Films that contain zinc: band gap and surface energy

We calculate the band gap and surface energy of 14 films that contain zinc. We use AM05 and run the calculations in SIESTA. The table below shows the results.

| crystal | crystal structure | film | band gap (eV) | surface energy (J/m²) |
|---|---|---|---|---|
| Zn5TeSe2S2(100) | I-4m2 | 4.0 Å | 2.28 | 0.348 |
| ZnAl4Cu(100) | I422 | 9.3 Å | 0.00 | 1.384 |
| MgZnSe2(11-20) | P3m1 | 8.2 Å | 2.56 | 0.359 |
| ZnTe(11-20) | wurtzite | 12.8 Å | 2.00 | 0.268 |
| ZnSnSb2(110) | I-42d | 4.4 Å | 0.58 | 0.445 |
| Ta2ZnO6(001) | P4_2/mnm | 4.6 Å | 0.71 | 2.679 |
| ZnCl2(110) | I-42d | 10.3 Å | 3.77 | 0.253 |
| ZnHgS2(11-20) | R3m | 7.9 Å | 1.74 | 0.309 |
| MgZn3O4(010) | Amm2 | 3.9 Å | 0.00 | 3.042 |
| ZnCd2SeS2(11-20) | P3m1 | 8.3 Å | 1.98 | 0.399 |
| Zn3Cd2S5(11-20) | R3m | 7.8 Å | 2.44 | 0.379 |
| SrZnNF(100) | P4/nmm | 7.3 Å | 1.16 | 0.867 |
| VZn3(111) | Cu3Au type | 6.5 Å | 0.00 | 2.407 |
| BaZn2As2(101) | I4/mmm | 7.8 Å | 0.72 | 0.689 |

The surface energy ranges from 0.253 J/m² for ZnCl2(110) to 3.042 J/m² for MgZn3O4(010). As a rule, a larger band gap comes with a lower surface energy. The rule is a tendency, not a law.

An exception is MgZnSe2(11-20) against ZnTe(11-20). Its band gap is larger (2.56 eV against 2.00 eV), yet its surface energy is higher (0.359 J/m² against 0.268 J/m²). Ta2ZnO6(001) and BaZn2As2(101) have nearly the same band gap, 0.71 eV and 0.72 eV. Their surface energy differs clearly: 2.679 J/m² against 0.689 J/m². The mean surface energy is 0.359 J/m² for the 4 crystals that contain sulfur and 1.239 J/m² for all others.